# Calculated mean nearest-neighbour distance and band gap for crystals that contain oxygen

This table lists the mean nearest-neighbour distance and band gap of 8 crystals that contain oxygen. The values were calculated with PBE+D3 in GPAW. The mean atomic mass is not a calculated result. It follows directly from the chemical formula.

```json
[
  {"crystal": "SiP2O7", "structure": "P6_3/m", "mean nearest-neighbour distance (Å)": 1.5649, "mean atomic mass (u)": 20.2, "band gap (eV)": 5.7},
  {"crystal": "Li2ZnSi2O6", "structure": "P2", "mean nearest-neighbour distance (Å)": 1.7261, "mean atomic mass (u)": 21.0, "band gap (eV)": 4.1},
  {"crystal": "GeO2", "structure": "I4_1/amd", "mean nearest-neighbour distance (Å)": 1.8887, "mean atomic mass (u)": 34.9, "band gap (eV)": 2.1},
  {"crystal": "KBrO3", "structure": "R3m", "mean nearest-neighbour distance (Å)": 1.9523, "mean atomic mass (u)": 33.4, "band gap (eV)": 3.6},
  {"crystal": "AlInO3", "structure": "R32", "mean nearest-neighbour distance (Å)": 1.9840, "mean atomic mass (u)": 38.0, "band gap (eV)": 2.5},
  {"crystal": "ZnO", "structure": "wurtzite", "mean nearest-neighbour distance (Å)": 1.9909, "mean atomic mass (u)": 40.7, "band gap (eV)": 0.8},
  {"crystal": "ZnO", "structure": "zinc blende", "mean nearest-neighbour distance (Å)": 1.9925, "mean atomic mass (u)": 40.7, "band gap (eV)": 0.6},
  {"crystal": "Ag2O", "structure": "Pn-3m", "mean nearest-neighbour distance (Å)": 2.0759, "mean atomic mass (u)": 77.2, "band gap (eV)": 0.0}
]
```

Of all crystals in the table, SiP2O7 has the largest band gap, at 5.7 eV. Ag2O has the smallest band gap, at 0.0 eV. Crystals with a higher mean atomic mass tend to have a smaller band gap. This is a general trend and not a strict rule. Comparing AlInO3 and GeO2 shows an exception. The mean atomic mass is higher for AlInO3 (38.0 u) than for GeO2 (34.9 u). The band gap, however, is larger for AlInO3 (2.5 eV) than for GeO2 (2.1 eV).